Below are 6 crystals of the WC type. For each one, GPAW 26.7.0 calculations at the LDA level give the density of states at the Fermi level, lattice parameter c and volume per atom shown.

```
crystal  DOS at the Fermi level (states/eV per atom)  c (Å)  volume per atom (Å³)
AgAu                                           0.303   4.69                  16.5
AgPd                                           0.453   4.58                  15.0
NiAg                                           0.883   4.30                  13.1
NiPt                                           1.769   4.15                  12.7
NiCu                                           0.727   4.06                  10.4
ZnNi                                           0.693   3.94                  11.1
```

You can see a tendency for the lattice parameter c to be larger where the volume per atom is larger. ZnNi and NiCu go against the tendency. The volume per atom of ZnNi is larger (11.1 Å³, compared with 10.4 Å³), and still its lattice parameter c is smaller: 3.94 Å compared with 4.06 Å.

Averaged over the 3 crystals that contain silver, the volume per atom comes to 14.9 Å³. The other crystals give a mean of 11.4 Å³. AgAu has the largest volume per atom in the table, 16.5 Å³, and NiCu has the smallest, 10.4 Å³. As a rule, LDA places volumes a bit below the measured ones. The densities then rise a bit too high.